Listed below are 8 films with (111) faces with their density of states near the Fermi level and work function. All values were computed with r2SCAN using VASP. Prior to the calculations, each structure was relaxed using PBE.

```
crystal        crystal structure    film  DOS within 0.2 eV of the Fermi level (states/eV per atom)  work function (eV)
Cu(111)                      fcc   4.2 Å                                                        0.3                4.73
ScPt3(111)            Cu3Au type   6.9 Å                                                        0.9                4.89
K(111)                       bcc  12.1 Å                                                        0.7                2.23
NiSi2(111)              fluorite  12.6 Å                                                        0.3                4.69
Ru(111)                      fcc   4.4 Å                                                        1.4                5.06
Cs2TaCl6(111)              Fm-3m  18.4 Å                                                        1.0                3.20
PdSe2(111)                  Pa-3  10.9 Å                                                        0.7                5.62
TiH2(111)               fluorite  10.2 Å                                                        0.7                4.11
```

PdSe2(111) shows the largest work function of the set, 5.62 eV, and K(111) the smallest, 2.23 eV. Knowing the work function of a crystal in this table says little about its density of states near the Fermi level.